Elemental crystals: Fermi velocity and density of states near the Fermi level

This table lists the Fermi velocity and density of states near the Fermi level of 7 elemental crystals. We calculate all values with rSCAN in GPAW 26.7.0. A prior relaxation with PBEsol provides the crystal structures for these calculations.

| crystal | mean Fermi velocity (×10⁵ m/s) | DOS within 0.2 eV of the Fermi level (states/eV per atom) |
|---|---|---|
| Zr (P6/mmm) | 3.6 | 0.86 |
| Pd (fcc) | 3.0 | 2.01 |
| Au (bcc) | 15.0 | 0.26 |
| Ta (P6/mmm) | 4.9 | 0.97 |
| Ta (bcc) | 6.3 | 1.24 |
| Nb (P6/mmm) | 5.0 | 0.88 |
| Ni (fcc) | 3.5 | 1.25 |

A higher density of states near the Fermi level generally goes with a lower Fermi velocity in this table. Ta (bcc) and Zr run against this tendency: Ta (bcc) has the higher density of states near the Fermi level (1.24 states/eV per atom against 0.86 states/eV per atom), yet its Fermi velocity is higher (6.3 ×10⁵ m/s against 3.6 ×10⁵ m/s). Pd has the highest density of states near the Fermi level in the table, at 2.01 states/eV per atom, and Au has the lowest, at 0.26 states/eV per atom.